Computed minimum direct gap, electron affinity and ionisation energy across films that contain titanium

For 9 films that contain titanium, we calculated the minimum direct gap, electron affinity and ionisation energy with r2SCAN as implemented in GPAW 26.7.0. The crystal structures had been relaxed beforehand with a different method, PBEsol.

```
crystal            crystal structure                    film  minimum direct gap (eV)  electron affinity (eV)  ionisation energy (eV)
HfTiO4(100)                    I-4m2                   7.8 Å                    3.817                    3.65                    7.15
TiGeO4(100)                     Cmmm                   9.6 Å                    1.528                    6.34                    7.87
TiSiO4(001)                     P2/c                   8.9 Å                    2.279                    4.15                    6.21
Ti3Sn3Se2S10(110)                  –  8 Å, Se at the surface                    0.794                    5.49                    6.29
TiSnSe4(110)                    Imma                   5.2 Å                    0.839                    5.11                    5.80
Li2TiO3(010)                    Immm                   7.9 Å                    3.626                    2.67                    6.30
TiSnS4(110)                        –   8 Å, S at the surface                    0.856                    5.46                    6.32
TiC(110)                 zinc blende                   8.3 Å                    0.527                    3.27                    3.54
TiNiGe(110)                        –  8 Å, Ge at the surface                    0.214                    4.06                    4.22
```

The largest minimum direct gap in the table belongs to HfTiO4(100), at 3.817 eV, and the smallest minimum direct gap to TiNiGe(110), at 0.214 eV. There is a tendency for the minimum direct gap to be larger where the ionisation energy is higher.

A departure from this pattern appears for TiGeO4(100) and Li2TiO3(010). The ionisation energy is higher for TiGeO4(100) (7.87 eV) than for Li2TiO3(010) (6.30 eV), yet the minimum direct gap is smaller for TiGeO4(100) (1.528 eV) than for Li2TiO3(010) (3.626 eV). A mean minimum direct gap of 2.812 eV is found for the 4 crystals that contain oxygen, while the other crystals average 0.646 eV. Li2TiO3(010) and TiSnS4(110) have nearly the same ionisation energy, 6.30 eV and 6.32 eV, but their minimum direct gap differs clearly, 3.626 eV against 0.856 eV.